# Crystals of space group P3m1 that contain chlorine: lattice parameter c and minimum optical phonon frequency

The table lists lattice parameter c and minimum optical phonon frequency for 6 crystals of space group P3m1 that contain chlorine, calculated with PBE+D3(BJ) in GPAW.

```
crystal   c (Å)  min. optical phonon at Γ (cm⁻¹)
TiAsCl    5.897                              141
ZrPCl     5.900                              134
Zn2NCl    6.445                               70
CuAsPCl   6.635                               47
CuSbPCl   6.798                               44
MgZnAsCl  6.455                               43
```

No crystal in the table exceeds TiAsCl in minimum optical phonon frequency (141 cm⁻¹), and none falls below MgZnAsCl (43 cm⁻¹). On the whole, the minimum optical phonon frequency is lower for crystals whose lattice parameter c is larger. Not every pair fits. Although the lattice parameter c of CuAsPCl is larger than that of MgZnAsCl (6.635 Å, 6.455 Å), its minimum optical phonon frequency, 47 cm⁻¹, is higher than the 43 cm⁻¹ of MgZnAsCl.